**Computed Young's modulus, maximum zone-centre phonon frequency without LO shift and Debye temperature of crystals that contain oxygen**

This table collects calculated Young's modulus, maximum zone-centre phonon frequency without LO shift and Debye temperature for 10 crystals that contain oxygen. The calculations used CHGNet 0.3.0 and were carried out in the chgnet package.

```
crystal           Young's modulus (GPa)  max. phonon at Γ, no LO shift (cm⁻¹)  elastic Debye temperature (K)
CoCO3 (R-3c)                       15.3                                1091.6                            181
NbGaSe2O2 (Cmmm)                   67.7                                 496.6                            271
LaLu2FeO6 (Amm2)                  125.6                                 563.4                            340
Mg2TaMoO6 (R3)                    132.9                                 682.9                            425
CaCoCO2 (P4/mmm)                  133.7                                 282.1                            507
LaLu2AlO6 (Amm2)                  140.2                                 614.6                            367
HfTi2NbO8 (C2/m)                  168.2                                 614.8                            481
HfV3O8 (C2/m)                     178.4                                 668.4                            507
HfSnO4 (Cmmm)                     185.7                                 686.2                            427
MgO (rock salt)                   194.7                                 345.8                            737
```

MgO shows the highest Debye temperature in the table (737 K). The lowest Debye temperature belongs to CoCO3 (181 K). There is a positive tendency: where the Young's modulus is higher, the Debye temperature is usually higher. Compare HfSnO4 and CaCoCO2: the Young's modulus is 185.7 GPa for HfSnO4 and 133.7 GPa for CaCoCO2, so HfSnO4 has the higher Young's modulus. Its Debye temperature is nevertheless lower, at 427 K against 507 K.

These calculations do not establish that every crystal listed can be made. Some are known only on paper.